Computed elastic constant C13, elastic constant C44 and formation energy of crystals of space group P-3m1

The following table presents the elastic constant C13, elastic constant C44 and formation energy of 9 crystals of space group P-3m1, as calculated with r2SCAN+rVV10 using the unnamed plane-wave code.

```
crystal    C13 (GPa)  C44 (GPa)  formation energy (eV/atom)
ScAlCu2O4        108         28                     -2.4032
YSc2N3            93        150                     -2.1471
Sc4GeTe7          14         14                     -1.1562
MnGa2S4           16         13                     -0.9737
SnPb2I6            9          7                     -0.9371
NbSnS4            12         12                     -0.8926
Ga2CoS4           16         10                     -0.7674
PtSnS4            18         12                     -0.5494
VCrTe4            26          0                     -0.3968
```

The table shows a tendency for the elastic constant C44 to decrease as the formation energy increases, such that crystals with a higher formation energy mostly have a lower elastic constant C44. A counterexample is provided by PtSnS4 and SnPb2I6. With a formation energy of -0.5494 eV/atom, PtSnS4 exceeds the -0.9371 eV/atom of SnPb2I6 in this respect, yet its elastic constant C44 is higher: 12 GPa, as opposed to 7 GPa for SnPb2I6. The formation energy ranges from -2.4032 eV/atom for ScAlCu2O4 to -0.3968 eV/atom for VCrTe4.